This entry holds the minimum direct gaps of 8 crystals that contain bismuth, as calculated with PBEsol in GPAW with local orbitals. These calculations start from structures relaxed earlier with r2SCAN. The mean atomic mass needs no calculation, since it follows from the formula of each crystal.

| crystal | structure | mean atomic mass (u) | minimum direct gap (eV) |
|---|---|---|---|
| GeBi2Te2S2 | Cm | 115.70 | 0.318 |
| NaBeBi | P6_3/mmc | 80.33 | 0.794 |
| ScAg2BiS4 | P2/m | 74.74 | 1.329 |
| SrBi2O6 | P-31m | 66.84 | 1.494 |
| Ca2TaBiO6 | Fm-3m | 56.61 | 1.760 |
| BiVO4 | I4_1/a | 53.99 | 2.082 |
| Ca2TaBiO6 | C2/m | 56.61 | 2.367 |
| Ca2TaBiO6 | Amm2 | 56.61 | 3.374 |

Broadly, a larger minimum direct gap comes with a lower mean atomic mass in this table, although the pattern is not strict. Ca2TaBiO6 (Amm2) and BiVO4 go against this tendency. Ca2TaBiO6 (Amm2) has the larger minimum direct gap (3.374 eV against 2.082 eV), yet its mean atomic mass is higher (56.61 u against 53.99 u). The minimum direct gap is largest for Ca2TaBiO6 (Amm2), with 3.374 eV, and smallest for GeBi2Te2S2, with 0.318 eV.